## Calculated Grüneisen parameter and transverse speed of sound for crystals that contain hydrogen

The table lists the Grüneisen parameter and transverse speed of sound of 16 crystals that contain hydrogen, calculated with PBEsol in VASP.

```
crystal,structure,Grüneisen parameter at 300 K,transverse speed of sound (km/s)
K4HCl3,Pm-3m,1.8,2.3
K2HCl,P4/mmm,1.6,2.4
SrHBr,P4/nmm,1.6,2.3
SrHCl,P4/nmm,1.6,2.7
SrIn2H2,P-3m1,1.6,2.3
BaScGeH,P-6m2,1.3,2.4
Ba2SrAl3Ge3H3,R3,1.2,3.0
Ba2AlGaSi2H2,Cm,1.2,3.1
Ba3Al3Si2GeH3,R3,1.2,3.1
TiNb3H8,Pm-3m,1.1,3.5
Ba2SrAl3Si3H3,R3,1.1,3.3
KMgH3,cubic perovskite,1.1,4.4
TiNbH4,P4/mmm,1.1,3.2
CaH2,fluorite,1.1,4.3
Lu3TiH8,Pm-3m,1.0,2.8
AlH3,R-3c,0.5,5.5
```

Where the transverse speed of sound is higher, the Grüneisen parameter is mostly smaller. One exception: TiNb3H8 has a higher transverse speed of sound than Lu3TiH8 (3.5 km/s against 2.8 km/s), while its Grüneisen parameter is larger (1.1 against 1.0). Mean transverse speed of sound: 2.5 km/s for the 3 crystals that contain chlorine, 3.3 km/s for the rest. These results do not establish that each crystal can be made, and some of them exist only on paper.